This table collects calculated electron affinity, minimum direct gap and ionisation energy for 10 films with (110) faces, obtained with PBE in CP2K 2026.2.

\begin{tabular}{lrrrrr}
\hline
crystal & crystal structure & film & electron affinity (eV) & minimum direct gap (eV) & ionisation energy (eV) \\
\hline
LiCl(110) & – & 7 Å, Li at the surface & 1.668 & 5.18 & 6.85 \\
LaH3(110) & Fm-3m & 5.9 Å & 1.882 & 1.04 & 2.64 \\
AlN(110) & – & 11 Å, Al at the surface & 2.961 & 2.74 & 5.64 \\
YPbPSe(110) & P4/mmm & 8.9 Å & 3.332 & 0.39 & 3.54 \\
SiGe(110) & zinc blende & 21.8 Å, H-capped & 3.643 & 0.83 & 4.44 \\
Ge(110) & diamond & 10.1 Å, H-capped & 3.866 & 0.84 & 4.43 \\
InP(110) & – & 8 Å, P at the surface & 3.976 & 1.18 & 5.16 \\
Sn(110) & diamond & 9.4 Å, H-capped & 4.314 & 0.35 & 4.66 \\
Cs2PtBr4Cl2(110) & – & 8 Å, Cl at the surface & 4.687 & 1.68 & 6.36 \\
SnS2(110) & I-42d & 13.0 Å & 5.103 & 1.48 & 6.58 \\
\hline
\end{tabular}

The largest minimum direct gap in the table belongs to LiCl(110), at 5.18 eV, and the smallest to Sn(110), at 0.35 eV. The minimum direct gap and the ionisation energy tend to rise together across the table. LaH3(110) has a larger minimum direct gap than Sn(110), 1.04 eV against 0.35 eV. Its ionisation energy is nevertheless lower, 2.64 eV against 4.66 eV.